For this exercise we take 7 crystals of space group P3_121 and tabulate their density and mean nearest-neighbour distance, values that were calculated with PBEsol using GPAW 26.7.0.

| crystal | density (g/cm³) | mean nearest-neighbour distance (Å) |
|---|---|---|
| TiO2 | 2.241 | 1.81 |
| B2O3 | 2.548 | 1.37 |
| SiO2 | 2.586 | 1.63 |
| GeO2 | 4.245 | 1.77 |
| CdTe | 6.632 | 2.83 |
| In2O3 | 7.576 | 2.13 |
| HgSe | 9.199 | 2.56 |

Broadly speaking, the crystals with a larger mean nearest-neighbour distance are also those with a higher density, though the link is a tendency rather than a rule. One exception is TiO2 compared with SiO2. Its mean nearest-neighbour distance of 1.81 Å exceeds the 1.63 Å of SiO2, while its density of 2.241 g/cm³ is lower than the 2.586 g/cm³ of SiO2. The mean nearest-neighbour distance ranges from 1.37 Å for B2O3 up to 2.83 Å for CdTe.